**Table of minimum direct gap, ionisation energy, mean nearest-neighbour distance and surface energy: films with (001) faces**

This page collects calculated values of minimum direct gap, ionisation energy, mean nearest-neighbour distance and surface energy for 6 films with (001) faces. All calculations were carried out in SIESTA with PBE.

| crystal | crystal structure | film | minimum direct gap (eV) | ionisation energy (eV) | mean nearest-neighbour distance (Å) | surface energy (J/m²) |
|---|---|---|---|---|---|---|
| Ba2SnO4(001) | I4/mmm | 6.6 Å | 2.475 | 3.1 | 2.322 | 0.596 |
| HfO2(001) | rutile | 8.1 Å | 3.329 | 5.0 | 2.007 | 2.019 |
| CsI(001) | rock salt | 11.7 Å | 4.141 | 5.1 | 3.854 | 0.098 |
| MgZn2O3(001) | Immm | 13.5 Å | 0.783 | 5.4 | 2.106 | 1.813 |
| BaWO4(001) | I4_1/a | 12.9 Å | 4.410 | 6.5 | 1.964 | 0.429 |
| TaAlO4(001) | C2/m | 12.4 Å | 3.929 | 6.8 | 1.883 | 0.852 |

Of all entries, BaWO4(001) shows the largest minimum direct gap (4.410 eV). At the other end stands MgZn2O3(001), with 0.783 eV. A higher surface energy usually goes with a smaller minimum direct gap in this table. The trend does not hold for HfO2(001) and Ba2SnO4(001). Although the surface energy of HfO2(001) is higher (2.019 J/m² compared with 0.596 J/m²), its minimum direct gap of 3.329 eV is larger than the 2.475 eV of Ba2SnO4(001).